I ran PBE+D3 calculations in SIESTA 5.4.2 for 7 crystals that contain tellurium, and the table gives the resulting effective hole mass and band gap. These values refer to structures relaxed beforehand with PBEsol.

| crystal | structure | hole mass (mₑ) | band gap (eV) |
|---|---|---|---|
| MgTe | zinc blende | 0.42 | 2.589 |
| Mg3CdTe4 | P-43m | 0.36 | 2.045 |
| MgCdTe2 | P-4m2 | 0.30 | 1.642 |
| MgZn2Cd2Te5 | Imm2 | 0.23 | 1.310 |
| MgCd3Te4 | P-43m | 0.23 | 1.252 |
| CdTe | zinc blende | 0.17 | 0.840 |
| Zn4TeSeS2 | P3m1 | 0.30 | 0.683 |

At the upper end of the band gap values is MgTe with 2.589 eV. At the lower end is Zn4TeSeS2 with 0.683 eV. There is a general tendency for the band gap to be larger in crystals whose effective hole mass is larger, with some departures. Compare Zn4TeSeS2 with MgZn2Cd2Te5. The effective hole mass is 0.30 mₑ for Zn4TeSeS2 and 0.23 mₑ for MgZn2Cd2Te5, so it is larger for Zn4TeSeS2, yet the band gap of Zn4TeSeS2, 0.683 eV, is smaller than the 1.310 eV of MgZn2Cd2Te5.